### Computed density and longitudinal speed of sound across crystals that contain indium

For this exercise we computed the density and longitudinal speed of sound of 17 crystals that contain indium with PET-OMat-S, using UPET, and collected the results in the following table. The mean atomic mass is included for comparison. It follows from the formula rather than from any calculation.

```
crystal          structure  density (g/cm³)  longitudinal speed of sound (km/s)  mean atomic mass (u)
Y2Sc3InN6             C2/m            5.512                                 7.7                 42.63
Sc3Al3GaIn4BN12         P3            4.965                                 7.0                 38.49
YSc2In2N5             C2/m            6.225                                 6.9                 47.85
ScAl2In3N6              Cm            5.260                                 6.6                 43.95
Al2InAsN2            I-4m2            4.704                                 6.1                 45.29
AlIn2BP4                Cm            3.913                                 5.7                 48.92
Mg14ZnIn              Amm2            2.428                                 4.8                 32.53
AlGaIn4As3P3            Cm            4.654                                 4.6                 72.81
Al2GaIn3As6             Pm            4.790                                 4.5                 76.47
Mg3Zn3In4N8             C2            5.450                                 4.3                 46.69
AlIn3Ni2              Cmmm            7.148                                 4.2                 81.47
AlIn2As3             P-3m1            6.046                                 3.9                 80.23
In4NiCu7             P-3m1            8.902                                 3.8                 80.23
In2SbP                P3m1            5.057                                 3.7                 95.59
GaIn3Sb4               R3m            5.349                                 3.4                112.65
Al3InAg4Te8             C2            5.290                                 3.4                103.00
La2Ga3In9               Cm            6.885                                 3.3                108.60
```

If you plot the longitudinal speed of sound against the mean atomic mass, most points follow a falling trend, so a higher mean atomic mass usually means a lower longitudinal speed of sound. Not every pair follows the trend. Compare YSc2In2N5 and Mg14ZnIn: the mean atomic mass is 47.85 u for YSc2In2N5 and 32.53 u for Mg14ZnIn, while the longitudinal speed of sound is 6.9 km/s and 4.8 km/s, so here the longitudinal speed of sound is higher for the crystal whose mean atomic mass is higher.

Another counterexample is found in AlIn2BP4 and Mg3Zn3In4N8, since AlIn2BP4 has the higher mean atomic mass of the two (48.92 u, compared with 46.69 u for Mg3Zn3In4N8) and yet its longitudinal speed of sound, 5.7 km/s, is higher than the 4.3 km/s of Mg3Zn3In4N8. The longitudinal speed of sound ranges from 3.3 km/s for La2Ga3In9 up to 7.7 km/s for Y2Sc3InN6. For the 4 crystals in the table that contain scandium, the longitudinal speed of sound averages 7.0 km/s. The other crystals have a mean longitudinal speed of sound of 4.3 km/s.